A table of density of states near the Fermi level and shear modulus for crystals that contain magnesium

What follows is a table of 12 crystals that contain magnesium together with their density of states near the Fermi level and shear modulus. The values are not measured but calculated, using PBEsol as implemented in VASP.

```
crystal     structure  DOS within 0.2 eV of the Fermi level (states/eV per atom)  shear modulus (GPa)
Mg2Sb          I4/mmm                                                       0.28                15.51
Y3Mg2Zn         P-3m1                                                       1.17                25.27
LiMgSb         P4/nmm                                                       0.18                26.48
Y3Mg2In         P-3m1                                                       0.96                29.36
MgPd             R-3m                                                       0.37                30.45
MgPdSb   half-Heusler                                                       0.41                32.93
MgAl           P4/mmm                                                       0.40                33.19
Mg2ZnPd        P4/mmm                                                       0.30                35.42
MgScAu2       Heusler                                                       0.51                38.32
Lu3MgO          Pm-3m                                                       0.46                56.55
Mg4VN4          P-43m                                                       0.32                78.45
MgScB4           Pmmm                                                       0.20               165.73
```

If one sets the shear modulus against the density of states near the Fermi level, no consistent pattern emerges for these crystals. The highest shear modulus in the table belongs to MgScB4 and the lowest to Mg2Sb, the two values being 165.73 GPa and 15.51 GPa.